For 12 crystals that contain antimony, the mean nearest-neighbour distance and density were calculated with PBE+D3(BJ) using VASP, and the results are given below. The column for mean atomic mass was derived from the chemical formula, not calculated.

```
crystal,mean nearest-neighbour distance (Å),density (g/cm³),mean atomic mass (u)
Hg2Sb2Te5 (P-3m1),3.02,8.00,142.5
Bi3Sb3Te5Se4 (Cm),2.94,7.10,129.7
MnBiSbTe4 (R3m),2.95,7.14,128.0
Sc2Sb2Te3 (R-3m),2.94,6.06,102.3
GaSb3Te2Se4 (R3m),2.84,6.31,100.6
AuSbPF (P3m1),2.36,7.33,92.2
In3SbP2 (I-4m2),2.62,5.12,88.0
AlGa2B3Sb6 (P3m1),2.37,6.26,77.5
AlSb (zinc blende),2.67,4.23,74.4
Al2SbAs (P4mm),2.61,4.49,62.7
NbSbP2Cl2 (P3m1),2.60,4.50,57.9
Al2SbP (P-6m2),2.47,3.56,51.7
```

Of all entries, the mean nearest-neighbour distance of Hg2Sb2Te5 was largest (3.02 Å), and that of AuSbPF was smallest (2.36 Å). A higher mean atomic mass generally went together with a larger mean nearest-neighbour distance. Against this tendency, the mean nearest-neighbour distance of AuSbPF (2.36 Å) was smaller than that of Al2SbAs (2.61 Å), even though its mean atomic mass was higher (92.2 u against 62.7 u).